**Calculated distance to the site's neighbours, change in volume per atom and density of states near the Fermi level for point defects in crystals that contain rhodium**

This table covers 16 point defects in crystals that contain rhodium. Their distance to the site's neighbours, change in volume per atom and density of states near the Fermi level come from PBEsol calculations run in the unnamed code.

| crystal | crystal structure | defect | mean distance to neighbours (Å) | change in volume (%) | DOS within 0.4 eV of the Fermi level (states/eV per atom) |
|---|---|---|---|---|---|
| Rh3Si2 | P-3m1 | Co-doped, cell of 30 atoms | 2.6121 | −0.966 | 0.253 |
| Rh3Se8 | R-3 | Ni-doped, cell of 33 atoms | 2.4415 | −0.550 | 0.326 |
| RhGe | P2_13 | Sn-doped, cell of 32 atoms | 2.8499 | 1.439 | 0.327 |
| Rh2WO6 | P4_2/mnm | V-doped, cell of 36 atoms | 1.9055 | −1.287 | 0.353 |
| TaAl5Rh4 | P4/mmm | Ge-doped, cell of 40 atoms | 2.5543 | 0.259 | 0.372 |
| RhSn2 | I4/mcm | Ga-doped, cell of 24 atoms | 3.1735 | −1.221 | 0.392 |
| Al4Ni3Rh | P4/mmm | Mn-doped, cell of 32 atoms | 2.4613 | 0.034 | 0.488 |
| InRh | CsCl type | 25% Ni | 2.7489 | −1.396 | 0.563 |
| Ti2Rh | I4/mmm | 5.56% Nb | 2.8833 | 0.582 | 0.623 |
| ThAlRh | P-62m | Pt-doped, cell of 27 atoms | 2.7717 | 0.383 | 0.625 |
| ThGaRh | P-62m | 11.1% Zr | 3.0314 | −1.713 | 0.653 |
| RhMo | R-3m | Pt-doped, −1% biaxial strain in the (0001) plane, cell of 32 atoms | 2.7323 | 0.177 | 0.945 |
| CrRh3 | Cu3Au type | 16.7% Pt | 2.6578 | 1.592 | 0.993 |
| CoRh | Amm2 | Mn-doped, −1.2% biaxial strain in the (10-10) plane, cell of 32 atoms | 2.5858 | 0.014 | 1.296 |
| Rh | fcc | Ru-doped, cell of 27 atoms | 2.6544 | −0.062 | 1.314 |
| PtRh | R-3m | 6.25% Ni | 2.6815 | −0.921 | 1.564 |

The change in volume per atom ranges from −1.713 % for ThGaRh with 11.1% Zr to 1.592 % for CrRh3 with 16.7% Pt. In this table, the density of states near the Fermi level and the change in volume per atom show no clear relation. With almost equal densities of states near the Fermi level of 0.326 states/eV per atom and 0.327 states/eV per atom, the crystals Ni-doped Rh3Se8 and Sn-doped RhGe still differ in change in volume per atom, at −0.550 % and 1.439 %.